# A comparison of formation energy and density of states near the Fermi level in crystals that contain nickel

Calculations with PBEsol in VASP provided the formation energy and density of states near the Fermi level of 9 crystals that contain nickel, which are presented in the following table.

| crystal | formation energy (eV/atom) | DOS within 0.2 eV of the Fermi level (states/eV per atom) |
|---|---|---|
| AlCo2Ni (P2_1/m) | -0.2112 | 0.89 |
| NiRu (P3m1) | 0.1306 | 1.30 |
| NiHO2 (Cmcm) | -0.9659 | 0.37 |
| Ni3Se2 (R32) | -0.3129 | 0.41 |
| NiPtGe (P4/nmm) | -0.4202 | 0.16 |
| CoNiRu (P3m1) | 0.1605 | 1.44 |
| In2CoNi (P3m1) | 0.3673 | 1.14 |
| NiPtSiGe (P4mm) | -0.4289 | 0.27 |
| CoNiSbI (P3m1) | -0.0023 | 0.77 |

CoNiRu shows the highest density of states near the Fermi level in the set, 1.44 states/eV per atom, while the lowest density of states near the Fermi level, 0.16 states/eV per atom, is found for NiPtGe. Crystals with a higher density of states near the Fermi level tend to have a higher formation energy as well, although the trend is not without exceptions. One departure from the trend concerns NiHO2 and NiPtGe. With 0.37 states/eV per atom against 0.16 states/eV per atom, NiHO2 has the higher density of states near the Fermi level, but its formation energy (-0.9659 eV/atom) is lower than that of NiPtGe (-0.4202 eV/atom). The 4 crystals that contain cobalt have a mean density of states near the Fermi level of 1.06 states/eV per atom, compared with 0.50 states/eV per atom for the remaining ones.